The table below lists the ionisation energy, minimum direct gap and electron affinity of 9 films that contain oxygen, all calculated with rSCAN in VASP. The atomic positions and cell shapes are relaxed beforehand with PBEsol.

| crystal | crystal structure | film | ionisation energy (eV) | minimum direct gap (eV) | electron affinity (eV) |
|---|---|---|---|---|---|
| Na2SO4(010) | Fddd | 4.9 Å | 6.821 | 5.3 | 1.5 |
| HfO2(010) | P2_1/c | 10.3 Å | 3.803 | 2.2 | 1.6 |
| Bi2O3(010) | P2_1/c | 12.1 Å | 5.281 | 2.7 | 2.8 |
| TiSiN2O(010) | Cc | 11.6 Å | 5.465 | 2.1 | 3.3 |
| HfTiO4(100) | C2/m | 15.1 Å | 6.283 | 2.8 | 3.7 |
| Ga2O3(100) | – | 12 Å, Ga at the surface | 7.446 | 2.9 | 4.6 |
| GeO2(0001) | P3_221 | 9.5 Å | 8.728 | 4.0 | 4.8 |
| TaNO(001) | P2_1/c | 7.7 Å | 7.240 | 2.2 | 5.1 |
| TiO2(010) | Pbca | 13.8 Å | 8.221 | 2.7 | 5.5 |

Where the electron affinity is larger, the ionisation energy tends to be higher too. The trend does not hold for Bi2O3(010) and Na2SO4(010). The electron affinity of Bi2O3(010) (2.8 eV) exceeds that of Na2SO4(010) (1.5 eV), while the ionisation energy of Bi2O3(010) (5.281 eV) is lower than the 6.821 eV of Na2SO4(010). The electron affinity ranges from 1.5 eV for Na2SO4(010) up to 5.5 eV for TiO2(010).